Calculations with PBE in PySCF 2.15.1 supplied the ionisation energy, surface energy and band gap for the 6 films that contain tin listed here.

| crystal | crystal structure | film | ionisation energy (eV) | surface energy (J/m²) | band gap (eV) |
|---|---|---|---|---|---|
| SnGeSiC(11-20) | P3m1 | 3.8 Å | 4.87 | 0.7 | 0.728 |
| Tl2CdSnTe4(100) | I-42m | 8.7 Å | 5.37 | 0.1 | 1.058 |
| Ge2Sn3C(11-20) | P3m1 | 4.1 Å | 4.32 | 0.4 | 0.401 |
| SnS2(001) | Fd-3m | 10.6 Å | 6.12 | 0.3 | 0.835 |
| SnPbTeS(11-20) | R3m | 8.8 Å | 4.61 | 0.2 | 0.968 |
| CdSnTeSe(11-20) | R3m | 8.7 Å | 4.72 | 0.2 | 0.778 |

- Where the surface energy is higher, the band gap is generally smaller.
- The tendency does not hold everywhere. For SnGeSiC(11-20), the surface energy is 0.7 J/m², above the 0.4 J/m² of Ge2Sn3C(11-20), but the band gap of SnGeSiC(11-20), 0.728 eV, is larger than that of Ge2Sn3C(11-20), 0.401 eV.
- The spread in surface energy is bounded by Tl2CdSnTe4(100), at 0.1 J/m², and SnGeSiC(11-20), at 0.7 J/m².